Using VASP 6.6.1 with PBE, the band gaps were calculated for 7 crystals that contain sulfur. The table below shows what came out. We should keep in mind that the mean atomic mass is not a calculated result. It is simply read off from the formula.

| crystal | band gap (eV) | mean atomic mass (u) |
|---|---|---|
| WS3 (P6_3/mmc) | 0.54 | 70 |
| Zr3HfS8 (P2/m) | 1.13 | 59 |
| Zn2S (F-43m) | 1.03 | 54 |
| NaSnS3 (R-3c) | 0.00 | 48 |
| NbNiS4 (P-3m1) | 0.00 | 47 |
| CaS2 (Cmmm) | 0.00 | 35 |
| MgS (Pm-3n) | 3.04 | 28 |

The mean atomic mass and the band gap show no clear connection in these results. Measured band gaps are usually larger than those calculated with PBE.